For 6 films that contain oxygen, the work function, surface energy and density of states near the Fermi level were calculated with PBE in CP2K, and the table gathers the results.

| crystal | crystal structure | film | work function (eV) | surface energy (J/m²) | DOS within 0.2 eV of the Fermi level (states/eV per atom) |
|---|---|---|---|---|---|
| Ba2PdO3(010) | Immm | 6.2 Å | 3.1 | 0.9 | 0.64 |
| HfWO4(010) | Cmmm | 14.0 Å | 3.5 | 0.8 | 0.73 |
| LiNiO2(001) | I4_1/amd | 8.3 Å | 4.9 | 1.3 | 0.48 |
| RhO2(001) | rutile | 9.3 Å | 5.6 | 1.9 | 0.75 |
| TiRuO4(010) | Cmmm | 6.7 Å | 5.8 | 0.5 | 0.50 |
| Ag3O4(010) | P2_1/c | 9.3 Å | 6.2 | 0.9 | 0.64 |

There is no obvious trend linking density of states near the Fermi level to work function among these crystals. Across the table, work functions run from 3.1 eV for Ba2PdO3(010) to 6.2 eV for Ag3O4(010).